# Table of minimum optical phonon frequency, density and maximum zone-centre phonon frequency without LO shift for crystals that contain iridium

For 8 crystals that contain iridium, the minimum optical phonon frequency, density and maximum zone-centre phonon frequency without LO shift were calculated with PBEsol using GPAW 26.7.0, and the results are given below.

\begin{tabular}{lrrr}
\hline
crystal & min. optical phonon at Γ (cm⁻¹) & density (g/cm³) & max. phonon at Γ, no LO shift (cm⁻¹) \\
\hline
LiSc2Ir (Heusler) & 153.40 & 7.09 & 404 \\
Al2CoIr (Heusler) & 202.77 & 10.13 & 361 \\
Al2CuIr (P-6m2) & 84.23 & 9.29 & 351 \\
Ti2AlIr (P4/mmm) & 130.81 & 8.62 & 324 \\
Mn2AuIr (P4/mmm) & 74.91 & 14.48 & 256 \\
IrSn (NiAs type) & 106.02 & 13.51 & 177 \\
Ir3Pb (Cu3Au type) & 70.34 & 20.44 & 173 \\
Ir3W (Cu3Au type) & 113.34 & 22.04 & 169 \\
\hline
\end{tabular}

The density ranges from 7.09 g/cm³ for LiSc2Ir to 22.04 g/cm³ for Ir3W. As a tendency, maximum zone-centre phonon frequency without LO shift and density move in opposite directions across these crystals. Al2CoIr has a higher maximum zone-centre phonon frequency without LO shift than Ti2AlIr (361 cm⁻¹ against 324 cm⁻¹), yet its density is higher: 10.13 g/cm³ against 8.62 g/cm³. A mean density of 9.35 g/cm³ holds for the 3 crystals that contain aluminium, and a mean of 15.51 g/cm³ for all others.